# Overview of band gap, ionisation energy and electron affinity in films with (11-20) faces that contain tellurium

Below are the band gap, ionisation energy and electron affinity of 21 films with (11-20) faces that contain tellurium. All values were calculated with PBEsol using GPAW 26.7.0.

```
crystal,crystal structure,film,band gap (eV),ionisation energy (eV),electron affinity (eV)
Hg2Pb3Te5(11-20),–,"11 Å, Hg at the surface",0.2,4.83,4.61
Sn2PbTe2Se(11-20),P3m1,6.6 Å,0.3,4.45,4.11
Hg2TeSe(11-20),R3m,11.2 Å,0.3,4.98,4.63
GeSn2Te2S(11-20),P3m1,8.4 Å,0.6,4.64,4.05
InAuTe2(11-20),P3m1,6.8 Å,0.6,5.09,4.48
NaSbTeSe(11-20),R3m,8.4 Å,1.0,4.51,3.52
SnPbTeSe(11-20),R3m,4.4 Å,1.1,4.67,3.62
ZnAlSbTe(11-20),R3m,8.7 Å,1.2,5.05,3.89
SnPbTeS(11-20),R3m,4.3 Å,1.2,4.69,3.51
Zn2HgTe3(11-20),P3m1,8.8 Å,1.3,5.12,3.83
NaSbTe2(11-20),R-3m,4.4 Å,1.3,4.44,3.12
HgZnTe2(11-20),P3m1,8.9 Å,1.3,5.23,3.89
CdPbTeSe(11-20),R3m,4.3 Å,1.5,5.07,3.62
ZnCdTeSe(11-20),P3m1,8.5 Å,1.6,5.47,3.90
Cd2TeSe(11-20),P3m1,6.7 Å,1.7,5.63,3.92
MgZnTe2(11-20),R3m,11.0 Å,1.9,5.48,3.56
MgHgTeSe(11-20),P3m1,4.4 Å,2.1,5.83,3.74
LiGaTe2(11-20),R3m,4.3 Å,2.2,5.90,3.72
Mg4TeS3(11-20),P3m1,10.4 Å,2.3,5.53,3.24
Cd2TeS(11-20),P3m1,4.3 Å,2.3,5.79,3.48
Zn2TeS(11-20),P3m1,4.0 Å,2.9,5.89,2.96
```

Of all entries, Hg2TeSe(11-20) has the largest electron affinity, at 4.63 eV, and Zn2TeS(11-20) the smallest, at 2.96 eV. Where the band gap is larger, the electron affinity tends to be smaller. One exception is Cd2TeSe(11-20): its band gap is larger than that of NaSbTeSe(11-20) (1.7 eV against 1.0 eV), yet its electron affinity is larger (3.92 eV against 3.52 eV). LiGaTe2(11-20) and NaSbTe2(11-20) also run against the trend. With 2.2 eV against 1.3 eV, LiGaTe2(11-20) has the larger band gap, but its electron affinity of 3.72 eV is larger than the 3.12 eV found for NaSbTe2(11-20). Electron affinity averages 4.14 eV among the 5 crystals that contain mercury and 3.67 eV among the others.